### Calculated maximum gap near the Fermi level and defect formation energy of oxygen vacancies

The following table gives maximum gap near the Fermi level and defect formation energy for 7 oxygen vacancies. Each value is a calculated one. The method is LDA, and the program is VASP 6.6.1.

| crystal | crystal structure | defect | max. gap near the Fermi level (eV) | defect formation energy (eV) |
|---|---|---|---|---|
| ScNbPb2O6 | Amm2 | O vacancy (next to 1 Nb), cell of 29 atoms | 1.47 | 5.690 |
| ZrO2 | P4_2/nmc | O vacancy, cell of 23 atoms | 2.89 | 6.512 |
| ZnBe5O6 | Cm | O vacancy (site 1 of 6), cell of 35 atoms | 2.97 | 8.189 |
| BaTiO3 | cubic perovskite | O vacancy, cell of 39 atoms | 2.00 | 5.649 |
| La3LuO6 | Cm | O vacancy (site 5 of 6), cell of 29 atoms | 2.99 | 7.249 |
| MgSn2O4 | Imma | O vacancy (3-fold site), cell of 27 atoms | 0.60 | 3.911 |
| HfTiPb2O6 | Pmm2 | O vacancy (site 4 of 5), cell of 29 atoms | 1.38 | 5.168 |

In most cases, a larger maximum gap near the Fermi level comes with a higher defect formation energy. The O vacancy in BaTiO3 and the O vacancy in ScNbPb2O6 go against this trend. The O vacancy in BaTiO3 has the larger maximum gap near the Fermi level of the two, 2.00 eV against 1.47 eV. Yet its defect formation energy is lower: 5.649 eV against 5.690 eV. The maximum gap near the Fermi level ranges from 0.60 eV for the O vacancy in MgSn2O4 to 2.99 eV for the O vacancy in La3LuO6. Only neutral defects are considered. The energies are for atoms exchanged with the pure elements.